### Birefringence and formation energy of crystals of space group P6_3/mmc

For 10 crystals of space group P6_3/mmc, the birefringence and formation energy given below were obtained from PBEsol calculations performed in VASP.

```
crystal    birefringence, extraordinary less ordinary index  formation energy (eV/atom)
AlAgS2                                               0.2429                     -0.7421
NaLiS                                                0.1144                     -1.1750
CsMgBr3                                              0.0134                     -1.8099
K3Mo2IO7                                             0.0152                     -2.0502
K3Mo2BrO7                                            0.0397                     -2.0868
K3Mo2ClO7                                            0.0542                     -2.0999
RbMgBO3                                             -0.0598                     -2.3613
SrO                                                  0.0159                     -2.7569
LiScO2                                              -0.2960                     -2.9216
TiO2                                                 0.0084                     -3.0481
```

With 0.2429, AlAgS2 shows the highest birefringence of the crystals listed, whereas LiScO2 shows the lowest birefringence, -0.2960. Crystals with a higher formation energy tend to have a higher birefringence. The tendency does not hold for CsMgBr3 relative to K3Mo2ClO7: with -1.8099 eV/atom against -2.0999 eV/atom, CsMgBr3 has the higher formation energy, but its birefringence of 0.0134 is lower than that of K3Mo2ClO7, 0.0542. Separating the 7 crystals that contain oxygen from the others gives mean birefringence values of -0.0318 and 0.1236, respectively.